The density, formation energy and volume per atom of crystals that contain chlorine

For 17 crystals that contain chlorine we list here the density, formation energy and volume per atom, which were obtained from calculations with MACE-MPA-0, carried out in MACE 0.3.16. Of the quantities in the table, only the mean atomic mass is not a calculated result, being given by the formula of each crystal.

```
crystal       structure  mean atomic mass (u)  density (g/cm³)  formation energy (eV/atom)  volume per atom (Å³)
La6In8ICl          I4/m                119.65             6.76                      -0.807                  29.4
La3In4Cl         I4/mcm                113.93             6.59                      -0.872                  28.7
La2Te2BrCl       P2_1/c                108.06             6.05                      -1.974                  29.7
Sn8Sb4BrCl3        R-3m                101.44             5.43                      -0.310                  31.0
Sr2Sn2As3Cl3         Cm                 74.38             4.14                      -1.085                  29.8
Sr2Hf2SiCl5        Immm                 73.76             5.01                      -1.591                  24.4
Mg2BiCl             R3m                 73.26             4.34                      -0.610                  28.0
BaMgAsCl         P4/nmm                 68.00             3.91                      -1.340                  28.9
La3LuCl4O4         I4mm                 66.46             5.79                      -3.274                  19.1
GdCl3            P6_3/m                 65.90             4.31                      -2.398                  25.4
NaSr2AsCl2        P-6m2                 57.34             3.13                      -1.683                  30.4
KNbNCl            P-6m2                 45.37             4.52                      -0.533                  16.7
LiCrAsCl           P3m1                 42.33             3.85                      -0.668                  18.3
Sr2CN2Cl2          C2/m                 40.88             3.14                      -1.696                  21.6
LiYNCl              R3m                 36.33             3.62                      -1.582                  16.6
AlCl3         ReO3 type                 33.33             2.14                      -1.369                  25.9
LaB2ClO4            P-1                 32.50             3.84                      -2.882                  14.0
```

Of the crystals listed, La6In8ICl has the highest density, 6.76 g/cm³, and AlCl3 the lowest, at 2.14 g/cm³. The density and the mean atomic mass tend to go together: where the density is higher, the mean atomic mass is mostly higher as well. Compare La3LuCl4O4 and Sr2Sn2As3Cl3. Although the density of La3LuCl4O4 is higher (5.79 g/cm³ against 4.14 g/cm³), its mean atomic mass (66.46 u) is lower than the 74.38 u of Sr2Sn2As3Cl3. The lower density of Sr2Sn2As3Cl3 may seem surprising, given that its atoms are heavier than those of La3LuCl4O4. The explanation lies wholly in the volume per atom, which is 29.8 Å³ for Sr2Sn2As3Cl3 and only 19.1 Å³ for La3LuCl4O4, and density is the mean atomic mass divided by this volume. The comparison of KNbNCl with BaMgAsCl also runs against the trend. With a density of 4.52 g/cm³, KNbNCl exceeds the 3.91 g/cm³ of BaMgAsCl and thus has the higher density, but its mean atomic mass (45.37 u) is lower than the value of 68.00 u obtained for BaMgAsCl. Although the atoms of BaMgAsCl are heavier, BaMgAsCl is the less dense of the two, because those atoms take up more room: the volume per atom is 28.9 Å³ for BaMgAsCl against 16.7 Å³ for KNbNCl. Since density is the mean atomic mass divided by the volume per atom, this larger volume accounts for the result entirely. BaMgAsCl and LaB2ClO4 have nearly the same density, 3.91 g/cm³ and 3.84 g/cm³, but their mean atomic masses differ clearly, at 68.00 u and 32.50 u. Among the 5 crystals that contain lanthanum, the density is 5.81 g/cm³ on average, while the remaining crystals give a mean of 3.96 g/cm³.